Here are the maximum atomic spin moment and gap between filled and empty levels I calculated for 8 point defects in crystals that contain oxygen, using r2SCAN+D3(BJ)-ATM as implemented in the unnamed code. Before these calculations, the structures were relaxed with PBEsol.

```
crystal     crystal structure                                      defect  max. spin moment of an atom (μB)  gap between filled and empty levels (eV)
HfGeO4                 P6_3mc                  As-doped, cell of 36 atoms                             0.335                                      1.71
ZrHfSi2O8                  Cm                   V-doped, cell of 36 atoms                             0.705                                      1.20
SiO2                     Ima2                Si vacancy, cell of 35 atoms                             0.766                                      0.73
TaNbAl2O8                  Cm                  Cd-doped, cell of 36 atoms                             0.334                                      0.49
MgZn4Cd3O8                 Cm                                      25% Cu                             0.649                                      0.46
TiSi2O6                    C2                  Er-doped, cell of 36 atoms                             3.215                                      0.26
ZrHf2TiO8                  Pm  Hf vacancy (site 1 of 2), cell of 23 atoms                             0.776                                      0.00
Zn4SiSnO8                 I-4                  Li-doped, cell of 28 atoms                             0.103                                      0.00
```

With a maximum atomic spin moment of 0.766 μB, the Si vacancy in SiO2 is almost level with the Hf vacancy in ZrHf2TiO8 at 0.776 μB, but the gap between filled and empty levels is 0.73 eV for the Si vacancy in SiO2 and 0.00 eV for the Hf vacancy in ZrHf2TiO8. The maximum atomic spin moment and the gap between filled and empty levels do not seem to be connected in any obvious way here. The mean gap between filled and empty levels is 0.97 eV for the 3 crystals that contain hafnium and 0.39 eV for all the others.